### Values of distance to the site's neighbours and change in volume per atom calculated for point defects in crystals that contain aluminium

Calculations with SevenNet-0, carried out in SevenNet 0.13.0, provided the distance to the site's neighbours and change in volume per atom of the 17 point defects in crystals that contain aluminium given in the table.

| crystal | crystal structure | defect | mean distance to neighbours (Å) | change in volume (%) |
|---|---|---|---|---|
| NbAl2Ru2WMo2 | P-4m2 | 12.5% Zn | 2.694 | 0.02 |
| BaAl9Fe2 | P6/mmm | Ga-doped, cell of 24 atoms | 2.640 | 2.68 |
| TiAl3 | Cu3Au type | Ge-doped, cell of 32 atoms | 2.802 | 0.05 |
| MnAl2Ni3 | P4/mmm | Ga-doped, cell of 24 atoms | 2.636 | 3.48 |
| Al4Co | R-3m | 25% Mn | 2.537 | 0.69 |
| AlIn2Sb2As | P3m1 | Sn-doped, cell of 24 atoms | 2.889 | 2.71 |
| AlIn4P5 | R3m | Ru-doped, cell of 30 atoms | 2.276 | -2.33 |
| Al4SbAsP2 | R3m | Ge-doped, cell of 32 atoms | 2.470 | 0.92 |
| AlN | wurtzite | C-doped, cell of 36 atoms | 1.936 | 0.86 |
| Li3Al2 | R-3m | Fe-doped, +1% biaxial strain in the (0001) plane, cell of 35 atoms | 2.878 | -0.66 |
| AlBN2 | P3m1 | Fe-doped, −1.6% biaxial strain in the (0001) plane, cell of 36 atoms | 1.851 | 0.57 |
| Al5GaN6 | P31m | 16.7% C | 1.978 | 2.60 |
| Al2SbAs | R3m | Ni-doped, cell of 28 atoms | 2.413 | -2.34 |
| AlGa2InO6 | R3 | Ge-doped, cell of 40 atoms | 1.996 | -1.55 |
| Al2GaInO6 | R3 | Si-doped, cell of 40 atoms | 1.842 | -1.11 |
| Al6O | R-3m | F-doped, cell of 28 atoms | 1.896 | 0.06 |
| GaAlN2 | R3m | C-doped, cell of 28 atoms | 1.954 | 0.82 |

With 2.889 Å, Sn-doped AlIn2Sb2As has the largest distance to the site's neighbours of all crystals in the table, whereas the distance to the site's neighbours of Si-doped Al2GaInO6 is smallest, at 1.842 Å. No clear relation between the change in volume per atom and the distance to the site's neighbours is apparent in this table. The 4 crystals that contain nitrogen have a mean distance to the site's neighbours of 1.930 Å, whereas the mean for the remaining crystals is 2.459 Å.